Crystals of space group Pmn2_1 that contain sulfur and their calculated minimum optical phonon frequency and volume per atom

The following table holds 7 crystals of space group Pmn2_1 that contain sulfur. For each of them the minimum optical phonon frequency and volume per atom were calculated with PBEsol, and the program used was the unnamed code.

```
crystal    min. optical phonon at Γ (cm⁻¹)  volume per atom (Å³)
Mg2SeS                                  60                24.264
Cu3PS4                                  66                16.728
ZnCu2SiS4                               63                17.540
CdCu2SiS4                               49                18.654
Cd2SeS                                  34                26.347
ZnAg2SiS4                               36                20.130
Li2CdSnS4                               42                22.344
```

Crystals with a higher minimum optical phonon frequency mostly have a smaller volume per atom. One exception: Mg2SeS has a higher minimum optical phonon frequency than ZnAg2SiS4 (60 cm⁻¹ against 36 cm⁻¹), while its volume per atom is larger (24.264 Å³ against 20.130 Å³).